### Overview of density and lattice parameter c in crystals of space group I-42d

VASP 6.6.1 calculations at the mBEEF level provide the density and lattice parameter c listed here for 11 crystals of space group I-42d. Mean atomic masses in the table follow from the formulas and are not results of the calculations.

| crystal | density (g/cm³) | mean atomic mass (u) | c (Å) |
|---|---|---|---|
| SiPbAs2 | 6.286 | 96.3 | 8.710 |
| CdSiSb2 | 5.312 | 96.0 | 12.058 |
| ZnGeSb2 | 5.554 | 95.4 | 12.106 |
| SiSnAs2 | 5.069 | 74.2 | 8.547 |
| Ga2GeSe | 5.063 | 72.8 | 11.635 |
| ZnSiAs2 | 4.691 | 60.8 | 10.902 |
| LiGaSe2 | 4.162 | 58.7 | 10.927 |
| ZnGeP2 | 4.156 | 50.0 | 10.691 |
| GaAlP2 | 3.224 | 39.7 | 10.894 |
| ZnSiP2 | 3.420 | 38.9 | 10.474 |
| LiGaS2 | 2.955 | 35.2 | 10.280 |

The largest lattice parameter c in the table belongs to ZnGeSb2 (12.106 Å), the smallest to SiSnAs2 (8.547 Å). In these data, mean atomic mass and lattice parameter c do not appear to be related in any clear way. A mean lattice parameter c of 9.386 Å is found for the 3 crystals that contain arsenic, against 11.133 Å for the others.